Band gap and density of crystals that contain tellurium from calculation

Calculations with PBE in ABINIT 10.8.3 supplied the band gap and density shown here for 14 crystals that contain tellurium.

| crystal | band gap (eV) | density (g/cm³) |
|---|---|---|
| NaTeH6O6F (R3) | 3.4 | 3.0 |
| K2Te (antifluorite) | 2.1 | 2.4 |
| MgCdTe2 (P3m1) | 1.2 | 4.6 |
| ZnCdTe2 (R3m) | 0.6 | 5.5 |
| CdTe (zinc blende) | 0.6 | 5.5 |
| GeSnTe2 (P4/mmm) | 0.0 | 6.2 |
| RhTe2 (Pa-3) | 0.0 | 8.5 |
| HgCdTe2 (P3m1) | 0.0 | 6.4 |
| ZnHgTeSe (R3m) | 0.0 | 6.5 |
| ZrTe (WC type) | 0.0 | 7.5 |
| ZnHg3Te4 (P-43m) | 0.0 | 7.0 |
| Cd3SnTe4 (P4/mmm) | 0.0 | 6.8 |
| Ag4TeS (R-3m) | 0.0 | 7.2 |
| GeSb2Te2Se2 (I-4m2) | 0.0 | 6.0 |

In general, a larger band gap goes with a lower density in this table. NaTeH6O6F and K2Te run against this tendency: NaTeH6O6F has the larger band gap of the two (3.4 eV against 2.1 eV), yet its density is higher (3.0 g/cm³ against 2.4 g/cm³). Among all entries, RhTe2 shows the highest density (8.5 g/cm³) and K2Te the lowest (2.4 g/cm³).